# Crystals of space group I-4: volume per atom, density and band gap

The table lists volume per atom, density and band gap for 12 crystals of space group I-4, calculated with PBEsol in Quantum ESPRESSO.

| crystal | volume per atom (Å³) | density (g/cm³) | band gap (eV) |
|---|---|---|---|
| ZnAlGaSe4 | 23.5 | 4.8 | 1.88 |
| InCuGeSe4 | 24.8 | 5.4 | 0.59 |
| ZnCdCl4 | 27.7 | 3.2 | 3.48 |
| VAg4O4 | 14.3 | 7.0 | 0.00 |
| LiPbBO4 | 11.7 | 5.9 | 1.42 |
| SiGeSn2O8 | 10.1 | 6.4 | 1.59 |
| BaSrW2O8 | 15.5 | 6.4 | 4.45 |
| SrCaAu4O8 | 13.4 | 9.3 | 1.64 |
| ScAsO4 | 22.4 | 2.3 | 4.61 |
| AlIn4SbAs4 | 28.1 | 5.4 | 0.00 |
| NaAuRe2O8 | 13.7 | 7.3 | 1.20 |
| ZnCu2PbSe4 | 23.4 | 6.3 | 0.00 |

As density rises, volume per atom mostly falls. Against this tendency, the density of AlIn4SbAs4 exceeds that of ScAsO4 (5.4 g/cm³ against 2.3 g/cm³), while its volume per atom is larger: 28.1 Å³ against 22.4 Å³.

Density is mean atomic mass over volume per atom. For AlIn4SbAs4 the larger volume per atom is outweighed by heavier atoms (90.77 u against 30.65 u for ScAsO4), so AlIn4SbAs4 is the denser of the two. The largest volume per atom belongs to AlIn4SbAs4 (28.1 Å³), the smallest to SiGeSn2O8 (10.1 Å³).